Formation energy and density of crystals that contain tin

Here 17 crystals that contain tin appear with their formation energy and density, each computed with PBEsol using Quantum ESPRESSO.

| crystal | structure | formation energy (eV/atom) | density (g/cm³) |
|---|---|---|---|
| Zr2SiSnO8 | Pmmm | -2.70 | 5.5 |
| BaAl2SnO6 | I-42m | -2.44 | 6.2 |
| Si2GeSnO8 | Pmmm | -2.17 | 5.6 |
| ZrSnPb2O6 | P4/mmm | -1.98 | 8.6 |
| SnPb4Se2S3 | I4mm | -0.53 | 7.6 |
| CaSnBN | P4/nmm | -0.40 | 4.4 |
| Sn4PbTe5 | I4/mmm | -0.31 | 7.0 |
| ZnSnAs2 | P-4m2 | -0.14 | 5.5 |
| CoRuSn8 | I-4c2 | -0.11 | 8.2 |
| Ti3Fe6Sn2C | P-3m1 | -0.02 | 8.3 |
| Ge7Sn | Amm2 | 0.03 | 5.4 |
| SiGe6Sn | P3m1 | 0.05 | 5.1 |
| Si3Ge6Sn5 | R3m | 0.08 | 5.0 |
| Cu3Ag3Sn2 | R3m | 0.10 | 9.6 |
| ZnSnN2 | R-3m | 0.15 | 7.9 |
| SiSnPbC | Pmn2_1 | 0.24 | 7.6 |
| SnC | wurtzite | 0.76 | 6.8 |

The formation energy peaks at 0.76 eV/atom for SnC and bottoms out at -2.70 eV/atom for Zr2SiSnO8. Sorting by the formation energy leaves the density without any clear pattern.